The values in the table were obtained from PBEsol calculations in SIESTA and cover the effective electron mass and band gap of 10 crystals that contain lithium. Unlike the other columns, the mean atomic mass did not come from the calculations. It followed directly from the formula.

| crystal | electron mass (mₑ) | mean atomic mass (u) | band gap (eV) |
|---|---|---|---|
| Li4CdP2 (R-3m) | 0.44 | 29 | 0.6 |
| Li4Cl3F (Pm-3m) | 0.52 | 19 | 5.8 |
| Li8PbO6 (R-3) | 0.64 | 24 | 2.2 |
| Li4H3ClO3 (P2_1/m) | 0.57 | 10 | 4.7 |
| LiNbO3 (Pna2_1) | 0.77 | 30 | 3.0 |
| Li4H3BrO3 (P2_1/m) | 0.52 | 14 | 4.5 |
| Li4Zn2SiGeO8 (Pm) | 0.42 | 24 | 3.5 |
| Li2MgTa2O7 (I4/mmm) | 0.42 | 43 | 2.0 |
| Na3LiB4O8 (P1) | 0.60 | 15 | 4.5 |
| Na4LiBr5 (I4/mmm) | 0.32 | 50 | 4.2 |

The mean atomic mass and the band gap mostly ran in opposite directions: crystals with a higher mean atomic mass generally showed a smaller band gap. Comparing Na4LiBr5 with Li4CdP2 went against the tendency: the mean atomic mass of Na4LiBr5 was higher (50 u against 29 u), yet its band gap was larger (4.2 eV against 0.6 eV). The band gap ranged from 0.6 eV for Li4CdP2 to 5.8 eV for Li4Cl3F, so these two crystals had the smallest and the largest band gap in the set.